Using the unnamed code and PBEsol, we obtained the change in volume per atom, density of states near the Fermi level and substitution energy of 9 tungsten-doped crystals that contain carbon, listed in the table that follows.

```
crystal    crystal structure                     defect  change in volume (%)  DOS within 0.4 eV of the Fermi level (states/eV per atom)  substitution energy (eV)
TaNbC2                  Pmma  W-doped, cell of 32 atoms                -0.510                                                        0.4                     1.125
Hf5NbC6                P-3m1  W-doped, cell of 48 atoms                -0.394                                                        0.2                     1.311
Ti6Ga2C               P4/mmm  W-doped, cell of 36 atoms                -0.363                                                        1.0                     0.495
Zr3HfCN3                Pmmm  W-doped, cell of 32 atoms                -1.025                                                        0.3                     3.785
TiTaC2                  Pmmn  W-doped, cell of 32 atoms                 0.088                                                        0.3                     1.881
Zr5Al2C3                R-3m  W-doped, cell of 30 atoms                -2.290                                                        0.3                     0.880
TiTaNb2C4               P2/m  W-doped, cell of 32 atoms                -0.537                                                        0.3                     1.486
Sc2C               CdI2 type  W-doped, cell of 27 atoms                -2.979                                                        0.9                     0.813
ZrNb3C4                 R-3m  W-doped, cell of 32 atoms                -1.452                                                        0.4                     2.125
```

Looking at the change in volume per atom, the largest value belongs to W-doped TiTaC2 (0.088 %) and the smallest to W-doped Sc2C (-2.979 %). Knowing the change in volume per atom of a crystal in this set says little about its density of states near the Fermi level. The 3 crystals that contain titanium have a mean change in volume per atom of -0.271 %, compared with -1.442 % for the rest. All defects are neutral, and their energies refer to atoms exchanged with the pure elements.